A computational survey of density of states near the Fermi level, surface energy and work function in films that contain sulfur

I calculated the density of states near the Fermi level, surface energy and work function of 10 films that contain sulfur with PBEsol in GPAW and list the results in the table below.

```
crystal         crystal structure    film  DOS within 0.2 eV of the Fermi level (states/eV per atom)  surface energy (J/m²)  work function (eV)
Ni2SeS(11-20)               P-6m2   7.0 Å                                                      1.082                    0.5               4.837
LiTiS2(10-10)               P-3m1   5.9 Å                                                      0.769                    0.8               4.711
V4GaS8(001)                 F-43m   9.5 Å                                                      0.617                    0.5               5.163
TiNiS2(010)                  Imm2  11.2 Å                                                      0.561                    1.1               5.125
CuS(0001)                P6_3/mmc   5.4 Å                                                      0.539                    0.8               4.614
InAgSeS(11-20)                R3m   5.8 Å                                                      0.492                    0.7               4.825
MoCS(010)                  Cmc2_1  15.1 Å                                                      0.486                    1.1               4.888
ZnCuS2(11-20)                P3m1   7.3 Å                                                      0.473                    0.5               5.861
PtReTe2S2(110)               Imm2  15.3 Å                                                      0.411                    0.4               5.045
YS(001)                 rock salt  21.8 Å                                                      0.405                    0.7               2.466
```

Ni2SeS(11-20) shows the highest density of states near the Fermi level in the table, 1.082 states/eV per atom, while YS(001) shows the lowest, 0.405 states/eV per atom. Within this table, the density of states near the Fermi level and the surface energy appear to be unrelated. A nearly identical density of states near the Fermi level (0.492 states/eV per atom for InAgSeS(11-20), 0.486 states/eV per atom for MoCS(010)) does not imply a similar surface energy: the values are 0.7 J/m² and 1.1 J/m².